## Formation energy and elastic constant C44 of crystals of three elements

We calculated the formation energy and elastic constant C44 of 11 crystals of three elements with PET-OMAD-S. The calculations used UPET 0.3.1. The table gives the results.

| crystal | structure | formation energy (eV/atom) | C44 (GPa) |
|---|---|---|---|
| BaAlGe | P-6m2 | -0.4850 | 34.28 |
| Zr3Sn3N8 | R3 | -0.6131 | 20.25 |
| TaW2Mo | F-43m | -0.0946 | 91.02 |
| Pt6Si2Ge | P-6 | -0.5798 | 75.53 |
| Ca3TlN | Pm-3m | -0.7263 | 34.16 |
| CsInS2 | I-42d | -0.9424 | 8.58 |
| Zn7Te6Se | R-3m | -0.1980 | 35.17 |
| AlAgAu | R3m | -0.1604 | 37.25 |
| GaBAs2 | R3m | 0.0400 | 48.20 |
| K5Br2Cl3 | R-3m | -1.9253 | 12.74 |
| LiAuSn2 | P-3m1 | -0.3097 | 21.28 |

Crystals with a higher elastic constant C44 tend to have a higher formation energy. Compare Pt6Si2Ge with Zn7Te6Se. The elastic constant C44 of Pt6Si2Ge is higher, at 75.53 GPa against 35.17 GPa. But its formation energy is lower, at -0.5798 eV/atom against -0.1980 eV/atom. The highest elastic constant C44 in the table belongs to TaW2Mo (91.02 GPa). The lowest elastic constant C44 belongs to CsInS2 (8.58 GPa).